Calculated minimum direct gap, effective hole mass and density of crystals that contain tellurium

This entry collects calculated values of the minimum direct gap, effective hole mass and density for 9 crystals that contain tellurium. All calculations were carried out in Quantum ESPRESSO 7.5 at the rVV10 level.

| crystal | minimum direct gap (eV) | hole mass (mₑ) | density (g/cm³) |
|---|---|---|---|
| PbBi2Te4 (R-3m) | 0.392 | 0.11 | 7.49 |
| GeSb2Te2Se2 (R3m) | 0.399 | 0.16 | 5.83 |
| Bi2TeSe2 (R-3m) | 0.443 | 0.17 | 7.34 |
| PbAs2Te2O2 (R-3m) | 0.506 | 0.46 | 7.00 |
| WMo3Te8 (Pmm2) | 0.763 | 1.33 | 7.70 |
| YSiTe3 (P-31m) | 0.932 | 0.45 | 4.94 |
| Al4TeSeS2 (P3m1) | 1.025 | 0.31 | 3.09 |
| Te2C (rutile) | 1.201 | 0.40 | 4.26 |
| SrCaTe2 (P4/mmm) | 1.544 | 0.32 | 4.49 |

With 1.544 eV, SrCaTe2 shows the largest minimum direct gap of the set, while PbBi2Te4, with 0.392 eV, shows the smallest. Crystals with a higher density tend, on the whole, to have a smaller minimum direct gap. WMo3Te8 and GeSb2Te2Se2 illustrate that the relation is not strict: WMo3Te8 has the higher density of the two (7.70 g/cm³ against 5.83 g/cm³), yet the larger minimum direct gap (0.763 eV against 0.399 eV).